**Selenium-doped crystals that contain antimony: substitution energy and change in volume per atom**

Here we collect 15 selenium-doped crystals that contain antimony. For each one the table gives the substitution energy and change in volume per atom, calculated with PBEsol using the unnamed code.

```
crystal       crystal structure                                                                defect  substitution energy (eV)  change in volume (%)
SbO2                       C2/c                                            Se-doped, cell of 36 atoms                      3.67                   1.2
Zn2BiSbO6                   R-3                                            Se-doped, cell of 30 atoms                      2.62                   4.9
Sb3Te2                     R-3m                                            Se-doped, cell of 65 atoms                     -0.16                  -0.4
AuSnSb                    P2_13                                            Se-doped, cell of 24 atoms                     -0.25                  -0.7
Ga4SnSb2Te                I-42m                                            Se-doped, cell of 32 atoms                     -0.27                  -1.2
In3SbTe2                   Immm                                            Se-doped, cell of 30 atoms                     -0.27                  -1.1
GaInSb2                      Cm   Se-doped, +2% biaxial strain in the (11-20) plane, cell of 36 atoms                     -0.36                  -0.3
SrZn2Sb2                  P-3m1                                            Se-doped, cell of 30 atoms                     -0.57                  -0.8
BaZnSnSb2                Cmc2_1                                            Se-doped, cell of 30 atoms                     -0.63                  -0.7
In2SbP                      R3m                                            Se-doped, cell of 28 atoms                     -0.64                  -0.4
InSb                       Cmcm                                            Se-doped, cell of 24 atoms                     -0.77                  -0.3
Ga6In2Sb3As5               P3m1                                            Se-doped, cell of 48 atoms                     -0.81                  -0.6
Sr3Si2Sb4                  C2/c                                            Se-doped, cell of 36 atoms                     -1.19                  -1.4
In7Sb2As5                  C2/m                                            Se-doped, cell of 28 atoms                     -1.23                  -1.0
AlIn3Sb3N                   R3m  Se-doped, +1.2% biaxial strain in the (0001) plane, cell of 32 atoms                     -1.95                   2.3
```

The largest change in volume per atom in the table belongs to Se-doped Zn2BiSbO6 (4.9 %). The smallest change in volume per atom belongs to Se-doped Sr3Si2Sb4 (-1.4 %). Knowing the change in volume per atom of one of these crystals tells you little about its substitution energy. Crystals that contain zinc (3 of them) have a mean change in volume per atom of 1.1 %, whereas the other crystals average -0.3 %.

The defects are neutral, and their energies are for atoms exchanged with the pure elements.